Density, lattice parameter a and formation energy for a set of crystals of space group P4/mmm

The calculations used rSCAN in GPAW and cover 7 crystals of space group P4/mmm. For each, the table gives the density, lattice parameter a and formation energy.

| crystal | density (g/cm³) | a (Å) | formation energy (eV/atom) |
|---|---|---|---|
| GeSnTe2 | 6.287 | 4.37 | -0.0890 |
| GeSnSe2 | 5.849 | 4.12 | -0.2317 |
| AlInSe2 | 5.439 | 4.02 | -0.4435 |
| GeSnS2 | 4.798 | 3.97 | -0.2419 |
| YAlN2 | 4.977 | 3.25 | -1.2092 |
| ScAlN2 | 4.161 | 3.04 | -1.6300 |
| NbRh | 10.389 | 2.85 | -0.4558 |

- GeSnTe2 shows the highest formation energy, -0.0890 eV/atom. At the other end, ScAlN2 has the lowest formation energy, -1.6300 eV/atom.
- The lattice parameter a mostly increases with the formation energy, so a higher formation energy usually means a larger lattice parameter a.
- GeSnS2 and AlInSe2 run against this tendency. GeSnS2 has the higher formation energy of the two (-0.2419 eV/atom against -0.4435 eV/atom), yet its lattice parameter a is smaller (3.97 Å against 4.02 Å).
- Separating the 3 crystals that contain aluminium from the rest gives mean formation energy values of -1.0942 eV/atom and -0.2546 eV/atom, respectively.